## Band gaps of crystals of space group Pm

Using GPAW at the PBEsol+D3(BJ) level, we obtain the band gaps for 15 crystals of space group Pm. The table below summarizes them. Before these calculations, we relax the crystal structures with PBEsol. The calculations do not produce the mean atomic mass. We obtain it from the formula.

\begin{tabular}{lrr}
\hline
crystal & mean atomic mass (u) & band gap (eV) \\
\hline
Ga2AsN & 57 & 0.000 \\
Al2InSbN4 & 43 & 0.205 \\
Al2GaInN4 & 37 & 1.838 \\
Ga3In3Sb3As2P & 92 & 0.000 \\
Ga2PN & 46 & 0.000 \\
Al3InP4 & 40 & 1.452 \\
InAg7AuSn & 119 & 0.000 \\
In4SeS3 & 79 & 0.656 \\
Al3GaAs3P & 51 & 1.191 \\
Ga2SbN & 69 & 0.000 \\
InAg7AuBi & 128 & 0.000 \\
MgZn2CdO4 & 41 & 0.680 \\
GaInSbP & 84 & 0.000 \\
Al2Ga2As3P & 56 & 1.234 \\
Al6GaBN8 & 22 & 3.783 \\
\hline
\end{tabular}

The band gap and the mean atomic mass largely run against each other: where the band gap is larger, the mean atomic mass is usually lower. One exception concerns In4SeS3 and Ga2PN: In4SeS3 has the larger band gap, 0.656 eV compared with 0.000 eV, but its mean atomic mass, 79 u, is higher than the 46 u of Ga2PN. A comparison of Al2Ga2As3P with Al2InSbN4 gives one more exception. The band gap is larger for Al2Ga2As3P (1.234 eV) than for Al2InSbN4 (0.205 eV), but the mean atomic mass is higher for Al2Ga2As3P (56 u) than for Al2InSbN4 (43 u).